### Computed minimum direct gap and effective hole mass of selected crystals that contain silicon

For 14 crystals that contain silicon, the minimum direct gap and effective hole mass were calculated with r2SCAN using VASP, and the results are collected in the table below. Structural relaxation was done beforehand, with PBE. The mean atomic mass is not a result of the calculations. It follows directly from the chemical formula.

```
crystal             minimum direct gap (eV)  mean atomic mass (u)  hole mass (mₑ)
Si5GeSn2 (Cmm2)                       0.397                  56.3             0.1
Hf2Si3C5 (R3m)                        1.036                  50.1             0.5
SrSi2PbO6 (P4/mmm)                    3.878                  44.7             0.7
Zn4SiGeSn2N8 (P1)                     1.503                  44.5             0.5
Si2Ge (C2/m)                          0.603                  42.9             0.2
SiGeSn2O8 (Pmmm)                      1.746                  38.8             1.6
Si14GeSn (Amm2)                       0.831                  36.5             0.2
Si13Ge3 (Cm)                          0.785                  36.4             0.2
Ge2SiN4 (R3m)                         2.354                  32.8             0.7
Y3Si6N11 (P4bm)                       3.504                  29.5             1.6
Si4SnC5 (P3m1)                        2.767                  29.1             0.6
ZrSi2GeO8 (P2/m)                      1.967                  29.0             1.6
Ti2Si3C5 (R3m)                        0.977                  24.0             0.6
Si2N2O (Cmc2_1)                       5.443                  20.0             2.3
```

On the whole, the minimum direct gap is larger where the effective hole mass is larger. Compare SiGeSn2O8 with Si4SnC5: SiGeSn2O8 has the larger effective hole mass (1.6 mₑ against 0.6 mₑ) but the smaller minimum direct gap (1.746 eV against 2.767 eV). Of the crystals in the table, 4 contain oxygen. Their mean minimum direct gap is 3.258 eV, whereas that of the rest is 1.476 eV.